The table below lists the density of states near the Fermi level and work function of 8 films with (010) faces that contain germanium, all calculated with LDA in VASP 6.6.1. Before these calculations, all structures were relaxed with r2SCAN.

| crystal | crystal structure | film | DOS within 0.2 eV of the Fermi level (states/eV per atom) | work function (eV) |
|---|---|---|---|---|
| Ca2GeSn(010) | Amm2 | 9.3 Å | 0.654 | 3.618 |
| CoPtSiGe(010) | Pmc2_1 | 18.1 Å | 0.334 | 4.969 |
| Cu2GeSe3(010) | Imm2 | 17.5 Å | 0.138 | 5.019 |
| Ti2SiGe(010) | C2/m | 9.1 Å | 0.933 | 4.342 |
| CoNiSiGe(010) | Pmc2_1 | 11.6 Å | 0.356 | 4.618 |
| TiNiGe2(010) | Pmn2_1 | 11.5 Å | 0.587 | 4.254 |
| ScZrGa2Ge2(010) | Amm2 | 9.7 Å | 0.471 | 4.297 |
| NiPdGe2(010) | P2_1/m | 7.0 Å | 0.444 | 4.775 |

On the whole, crystals with a larger work function have a lower density of states near the Fermi level. The tendency is not without exceptions. Ti2SiGe(010) goes against this: its work function is larger than that of TiNiGe2(010) (4.342 eV against 4.254 eV), yet its density of states near the Fermi level is higher (0.933 states/eV per atom against 0.587 states/eV per atom).